## Computed minimum optical phonon frequency, mean nearest-neighbour distance, maximum zone-centre phonon frequency without LO shift and basal-plane thermal expansion coefficient at 300 K of crystals of space group P3m1

This entry collects minimum optical phonon frequency, mean nearest-neighbour distance, maximum zone-centre phonon frequency without LO shift and basal-plane thermal expansion coefficient at 300 K of 9 crystals of space group P3m1, each obtained with PET-OMAD-S in UPET 0.3.1.

| crystal | min. optical phonon at Γ (cm⁻¹) | mean nearest-neighbour distance (Å) | max. phonon at Γ, no LO shift (cm⁻¹) | basal-plane thermal expansion coefficient at 300 K (×10⁻⁶/K) |
|---|---|---|---|---|
| Si5Ge | 77.3 | 2.3573 | 495 | 2.2 |
| In3AsP2 | 42.8 | 2.5597 | 320 | 4.6 |
| Cd2SeS | 36.4 | 2.5526 | 261 | 4.8 |
| AlIn2N3 | 69.2 | 2.0281 | 729 | 5.1 |
| Ga3SbP2 | 50.4 | 2.3947 | 353 | 5.6 |
| InBPN | 121.0 | 1.8146 | 898 | 5.9 |
| CaAlSiH | 183.3 | 2.0887 | 1191 | 6.3 |
| ScAlInN3 | 132.9 | 2.1671 | 664 | 11.1 |
| SrGaSnH | 107.0 | 2.1766 | 1168 | 14.0 |

In general, the maximum zone-centre phonon frequency without LO shift is higher where the basal-plane thermal expansion coefficient at 300 K is larger. The tendency does not hold for Cd2SeS and Si5Ge. With a larger basal-plane thermal expansion coefficient at 300 K (4.8 ×10⁻⁶/K against 2.2 ×10⁻⁶/K), Cd2SeS still has a lower maximum zone-centre phonon frequency without LO shift (261 cm⁻¹ against 495 cm⁻¹). The same deviation occurs for ScAlInN3 and InBPN. With a basal-plane thermal expansion coefficient at 300 K of 11.1 ×10⁻⁶/K against 5.9 ×10⁻⁶/K, ScAlInN3 has the larger basal-plane thermal expansion coefficient at 300 K, while its maximum zone-centre phonon frequency without LO shift (664 cm⁻¹) is lower than that of InBPN (898 cm⁻¹).